For 10 crystals of space group Cmmm I ran PBEsol+DMFT calculations in w2dynamics. The table shows the resulting quasiparticle mass enhancement and maximum lasting d-shell moment. All geometries had been relaxed with r2SCAN before I ran these calculations. The calculations assume a paramagnet at 600 K. The average atomic mass is fixed by the formula, so it doesn't depend on the calculations.

```
crystal     mean atomic mass (u)  mass enhancement  max. lasting moment of a d shell (μB)
Zr3NbC4                    51.83              1.02                                   0.00
HfTi2N                     72.06              1.12                                   0.08
ZrTaCo4Si4                 62.02              1.22                                   0.12
Nb3Pd                      96.28              1.11                                   0.12
Hf2TiN                    104.71              1.15                                   0.18
Zr3VC4                     46.58              1.12                                   0.21
AuRh3                     126.43              1.28                                   0.22
TiW                       115.85              1.14                                   0.23
VW                        117.39              1.20                                   0.23
VIrO4                      51.19              1.43                                   1.69
```

Crystals with a larger maximum lasting d-shell moment mostly have a larger quasiparticle mass enhancement as well, though not in every case. It doesn't hold for every pair. For TiW I get a maximum lasting d-shell moment of 0.23 μB and a quasiparticle mass enhancement of 1.14, for ZrTaCo4Si4 a maximum lasting d-shell moment of 0.12 μB and a quasiparticle mass enhancement of 1.22, so TiW has the larger maximum lasting d-shell moment but its quasiparticle mass enhancement is smaller. I get a mean maximum lasting d-shell moment of 0.71 μB for the 3 crystals that contain vanadium and 0.14 μB for all others. VIrO4 has the largest maximum lasting d-shell moment in the table at 1.69 μB, and Zr3NbC4 has the smallest maximum lasting d-shell moment at 0.00 μB.